## Computed maximum shift of a host atom and defect formation energy across copper interstitials

Below are 9 copper interstitials with their maximum shift of a host atom and defect formation energy, as calculated in UPET with PET-MAD-S 1.6.

| crystal | crystal structure | defect | max. shift of a host atom (Å) | defect formation energy (eV) |
|---|---|---|---|---|
| InCuSe2 | I-42d | Cu interstitial, cell of 33 atoms | 0.23 | 1.380 |
| GeSnTeSe | R3m | Cu interstitial, cell of 29 atoms | 0.67 | 1.024 |
| ZnGeP2 | I-42d | Cu interstitial, cell of 33 atoms | 0.11 | 1.404 |
| Cu | hcp | Cu interstitial, cell of 37 atoms | 1.18 | 3.862 |
| Si3Ge2C | P3m1 | Cu interstitial, cell of 25 atoms | 0.63 | 1.113 |
| Ga3In2As5 | R3m | Cu interstitial, cell of 31 atoms | 0.12 | 1.406 |
| Zn2CdSeS2 | I-4m2 | Cu interstitial, cell of 31 atoms | 0.10 | 1.506 |
| Si5GeC4 | Cm | Cu interstitial, cell of 31 atoms | 0.36 | 4.093 |
| GaInAsN | P3m1 | Cu interstitial, cell of 33 atoms | 0.30 | 1.110 |

There is no clear pattern linking the defect formation energy to the maximum shift of a host atom in this table. The Cu interstitial in Cu comes out with the largest maximum shift of a host atom, at 1.18 Å, while the Cu interstitial in Zn2CdSeS2 has the smallest maximum shift of a host atom, at 0.10 Å. The defect energies refer to neutral defects, with atoms taken from or given to the pure elements.